# Computed mean nearest-neighbour distances for crystals that contain oxygen

Runs in UPET 0.3.1 with PET-OMat-S+D3(BJ) gave the mean nearest-neighbour distances of the 13 crystals that contain oxygen listed in the table. The mean atomic mass in the table was not calculated in these runs. It follows from the formula.

<table>
<tr><th>crystal</th><th>mean nearest-neighbour distance (Å)</th><th>mean atomic mass (u)</th></tr>
<tr><td>Ba4As2O (I4/mmm)</td><td>2.9028</td><td>102</td></tr>
<tr><td>W2Se3O3 (Cmm2)</td><td>2.0529</td><td>82</td></tr>
<tr><td>Hf2N2O (I4/mmm)</td><td>2.0183</td><td>80</td></tr>
<tr><td>CeO2 (fluorite)</td><td>2.3520</td><td>57</td></tr>
<tr><td>SbOF (Pnma)</td><td>2.0136</td><td>52</td></tr>
<tr><td>GaInCu2O4 (P-3m1)</td><td>1.9099</td><td>47</td></tr>
<tr><td>TaMo2SbO11 (R3m)</td><td>1.8042</td><td>45</td></tr>
<tr><td>TaVO5 (P2_1/m)</td><td>1.8214</td><td>45</td></tr>
<tr><td>SiGeSn2O8 (Pmmm)</td><td>1.9145</td><td>39</td></tr>
<tr><td>SiGeO4 (P2_1)</td><td>1.6738</td><td>27</td></tr>
<tr><td>Si2GeO6 (C222)</td><td>1.6328</td><td>25</td></tr>
<tr><td>Al3GaO6 (R3)</td><td>1.8750</td><td>25</td></tr>
<tr><td>Li2TiO3 (C2/c)</td><td>1.9803</td><td>18</td></tr>
</table>

A larger mean nearest-neighbour distance tended to go with a higher mean atomic mass in this table. Li2TiO3 and TaMo2SbO11 were one exception. Although Li2TiO3 had the larger mean nearest-neighbour distance (1.9803 Å, against 1.8042 Å for TaMo2SbO11), its mean atomic mass of 18 u was lower than the 45 u of TaMo2SbO11.

Calculations like these do not tell whether a crystal can be made. Some of the crystals listed exist only on paper.